# Table of effective electron mass and band gap for single layers

The following table covers 8 single layers and gives their effective electron mass and band gap as calculated with r2SCAN+rVV10 in VASP 6.6.1. We relax all structures with rev-vdW-DF2 before these calculations.

| crystal | electron mass (mₑ) | band gap (eV) |
|---|---|---|
| MnSnP2S6 | 1.3 | 1.7 |
| CrClO | 1.2 | 1.5 |
| BN | 0.9 | 5.2 |
| NiH2O2 | 0.7 | 1.8 |
| ScGeBiTe4 | 0.5 | 1.0 |
| WMoSeS3 | 0.4 | 1.9 |
| W2SeS3 | 0.4 | 1.9 |
| Tl2O | 0.1 | 1.3 |

These results do not tie the band gap to the effective electron mass in any consistent way. BN has the largest band gap in the table, at 5.2 eV, and ScGeBiTe4 the smallest, at 1.0 eV.